Below are calculated transverse speed of sound, elastic constant C44 and formation energy for 15 crystals of space group P-3m1 that contain oxygen. The method throughout is SevenNet-l3i5+D3(BJ), and the code is SevenNet. Unlike the other columns, the mean atomic mass is simply worked out from the formula.

| crystal | transverse speed of sound (km/s) | mean atomic mass (u) | C44 (GPa) | formation energy (eV/atom) |
|---|---|---|---|---|
| ScAlCu2O4 | 3.2 | 32.88 | 21.9 | −2.1789 |
| AlInCu2O4 | 2.9 | 41.61 | 25.2 | −1.5273 |
| ScGaCu2O4 | 3.0 | 38.22 | 21.6 | −1.8442 |
| LuScAl2O6 | 4.1 | 36.99 | 135.9 | −3.3730 |
| Zr2GeO6 | 3.3 | 39.01 | 141.2 | −2.5878 |
| ScAl2InO6 | 4.4 | 30.97 | 121.7 | −2.8494 |
| Mg2GeO4 | 4.0 | 26.46 | 62.8 | −2.3683 |
| ScAl2GaO6 | 4.7 | 26.46 | 122.5 | −2.8988 |
| AlGaCu2O4 | 3.4 | 35.97 | 29.8 | −1.7197 |
| YGa2InO6 | 3.4 | 43.92 | 93.8 | −2.2761 |
| YScAl2O6 | 4.5 | 28.38 | 130.3 | −3.3067 |
| ScGa2InO6 | 3.6 | 39.52 | 94.6 | −2.2839 |
| GaInCu2O4 | 2.7 | 46.95 | 24.8 | −1.2026 |
| AlGa2InO6 | 3.4 | 37.72 | 95.8 | −2.0468 |
| LaScAl2O6 | 3.7 | 33.38 | 117.0 | −3.1855 |

No crystal in the table has an elastic constant C44 above that of Zr2GeO6 (141.2 GPa) or below that of ScGaCu2O4 (21.6 GPa). If you sort by elastic constant C44, you will see the formation energy fall as the elastic constant C44 rises for most of the crystals, though not for every one. An exception to watch for is Zr2GeO6. Its elastic constant C44 of 141.2 GPa is above the 117.0 GPa of LaScAl2O6, and still its formation energy (−2.5878 eV/atom) is higher than that of LaScAl2O6 (−3.1855 eV/atom). We see the same kind of break with AlGaCu2O4 and ScAlCu2O4 too. For elastic constant C44, AlGaCu2O4 has 29.8 GPa and ScAlCu2O4 has 21.9 GPa, so the elastic constant C44 of AlGaCu2O4 is higher. For formation energy, however, AlGaCu2O4 has −1.7197 eV/atom and ScAlCu2O4 has −2.1789 eV/atom, which means the formation energy of AlGaCu2O4 is higher. Averaged over the 5 crystals that contain copper, the elastic constant C44 is 24.7 GPa, compared with 111.6 GPa for the remaining ones.